The table lists the mean nearest-neighbour distance, shear modulus and bulk modulus of 15 crystals that contain oxygen, as calculated with r2SCAN+rVV10 in VASP 6.6.1.

| crystal | structure | mean nearest-neighbour distance (Å) | shear modulus (GPa) | bulk modulus (GPa) |
|---|---|---|---|---|
| Cu2O | Pn-3m | 1.84 | 3.64 | 129.54 |
| SnO | Pmn2_1 | 2.12 | 15.47 | 21.81 |
| HgO | P3_221 | 2.07 | 17.27 | 48.29 |
| CdH2O2 | P-3m1 | 1.24 | 27.24 | 58.22 |
| InAuO2 | R-3m | 2.08 | 33.99 | 145.33 |
| BAsO4 | I-4 | 1.51 | 45.27 | 59.42 |
| Ba2ScGaO4F2 | I4/mmm | 2.17 | 80.51 | 137.04 |
| BaScO2F | P4/mmm | 2.25 | 82.23 | 133.49 |
| BaGaO2F | P4/mmm | 2.15 | 89.29 | 147.12 |
| NiO | rock salt | 2.09 | 101.07 | 224.03 |
| ZrO2 | fluorite | 2.20 | 116.79 | 261.97 |
| Hf3NbO8 | Pm-3m | 2.17 | 121.44 | 284.33 |
| SrMnO3 | cubic perovskite | 2.05 | 128.82 | 204.24 |
| CO | rock salt | 1.97 | 130.27 | 190.95 |
| RbNbO3 | cubic perovskite | 2.18 | 130.38 | 195.89 |

The bulk modulus ranges from 21.81 GPa for SnO to 284.33 GPa for Hf3NbO8. As a general tendency, the shear modulus is higher where the bulk modulus is higher. The tendency does not hold for every pair. For NiO, the bulk modulus is higher than for CO (224.03 GPa and 190.95 GPa), but the shear modulus is lower (101.07 GPa and 130.27 GPa). A further exception is ZrO2. Its bulk modulus of 261.97 GPa is higher than the 195.89 GPa of RbNbO3, yet its shear modulus, 116.79 GPa, is lower than that of RbNbO3 (130.38 GPa). Although the bulk modulus of InAuO2 (145.33 GPa) is close to that of BaGaO2F (147.12 GPa), their shear modulus differs clearly: 33.99 GPa against 89.29 GPa.

Whether all of these crystals can actually be made is not settled by calculations of this kind, and some exist only on paper.